For 12 crystals that contain germanium I calculated the minimum direct gaps with HSE06 in PySCF. The results are in the table that follows. Before these calculations, all structures had been relaxed with PBE. The mean atomic mass in the table is not a calculated result. It follows directly from the chemical formula.

```
crystal         minimum direct gap (eV)  mean atomic mass (u)
SiGeO4 (Cmmm)                      4.37                  27.5
Si7Ge (P-4m2)                      1.35                  33.7
Si5Ge (P3m1)                       2.06                  35.5
GeSnO4 (Cmmm)                      2.02                  42.6
Si2Ge (P3m1)                       1.79                  42.9
SiGe (Imm2)                        1.80                  50.4
SiGe3 (P-3m1)                      0.75                  61.5
SiGe3 (P6_3mc)                     0.66                  61.5
SiGe3 (Cmcm)                       0.76                  61.5
SiGe7 (P3m1)                       0.39                  67.1
SiGe7 (P-43m)                      0.69                  67.1
Ge2TeS (Cm)                        0.99                  76.2
```

The minimum direct gap ranges from 0.39 eV for SiGe7 (P3m1) to 4.37 eV for SiGeO4. In general, a higher mean atomic mass goes with a smaller minimum direct gap in this set, with some exceptions. One exception is Ge2TeS: its mean atomic mass is higher than that of SiGe3 (P6_3mc) (76.2 u against 61.5 u), yet its minimum direct gap is larger (0.99 eV against 0.66 eV).